Table: density of states near the Fermi level, maximum zone-centre phonon frequency without LO shift and mean nearest-neighbour distance for crystals that contain nickel

For 9 crystals that contain nickel we calculated the density of states near the Fermi level, maximum zone-centre phonon frequency without LO shift and mean nearest-neighbour distance with r2SCAN in VASP 6.6.1, and the results are in the table below. The mean atomic mass column is taken from the formula rather than from the calculations.

```json
[
  {"crystal": "NiHg4 (Im-3m)", "DOS within 0.2 eV of the Fermi level (states/eV per atom)": 0.23, "max. phonon at Γ, no LO shift (cm⁻¹)": 209, "mean nearest-neighbour distance (Å)": 2.6407, "mean atomic mass (u)": 172.21},
  {"crystal": "TaNiSi (half-Heusler)", "DOS within 0.2 eV of the Fermi level (states/eV per atom)": 0.68, "max. phonon at Γ, no LO shift (cm⁻¹)": 305, "mean nearest-neighbour distance (Å)": 2.4383, "mean atomic mass (u)": 89.24},
  {"crystal": "NiSe (P4_2/mmc)", "DOS within 0.2 eV of the Fermi level (states/eV per atom)": 0.55, "max. phonon at Γ, no LO shift (cm⁻¹)": 314, "mean nearest-neighbour distance (Å)": 2.3132, "mean atomic mass (u)": 68.83},
  {"crystal": "NiGe2 (fluorite)", "DOS within 0.2 eV of the Fermi level (states/eV per atom)": 0.34, "max. phonon at Γ, no LO shift (cm⁻¹)": 204, "mean nearest-neighbour distance (Å)": 2.4598, "mean atomic mass (u)": 67.98},
  {"crystal": "MnNi (P4/mmm)", "DOS within 0.2 eV of the Fermi level (states/eV per atom)": 0.49, "max. phonon at Γ, no LO shift (cm⁻¹)": 259, "mean nearest-neighbour distance (Å)": 2.5286, "mean atomic mass (u)": 56.82},
  {"crystal": "ScNi2 (cubic Laves)", "DOS within 0.2 eV of the Fermi level (states/eV per atom)": 0.68, "max. phonon at Γ, no LO shift (cm⁻¹)": 328, "mean nearest-neighbour distance (Å)": 2.5628, "mean atomic mass (u)": 54.11},
  {"crystal": "Co3NiSi4 (R3)", "DOS within 0.2 eV of the Fermi level (states/eV per atom)": 0.38, "max. phonon at Γ, no LO shift (cm⁻¹)": 439, "mean nearest-neighbour distance (Å)": 2.3029, "mean atomic mass (u)": 43.48},
  {"crystal": "MgNi3C (Pm-3m)", "DOS within 0.2 eV of the Fermi level (states/eV per atom)": 0.84, "max. phonon at Γ, no LO shift (cm⁻¹)": 592, "mean nearest-neighbour distance (Å)": 2.0492, "mean atomic mass (u)": 42.48},
  {"crystal": "NiN (zinc blende)", "DOS within 0.2 eV of the Fermi level (states/eV per atom)": 0.87, "max. phonon at Γ, no LO shift (cm⁻¹)": 561, "mean nearest-neighbour distance (Å)": 1.8549, "mean atomic mass (u)": 36.35}
]
```

In terms of maximum zone-centre phonon frequency without LO shift, NiGe2 sits at the low end with 204 cm⁻¹ and MgNi3C at the high end with 592 cm⁻¹. There is a rough trend that the maximum zone-centre phonon frequency without LO shift is lower where the mean atomic mass is higher. TaNiSi and NiGe2 do not follow this. The mean atomic mass of TaNiSi is higher (89.24 u versus 67.98 u), but its maximum zone-centre phonon frequency without LO shift of 305 cm⁻¹ is higher than the 204 cm⁻¹ of NiGe2.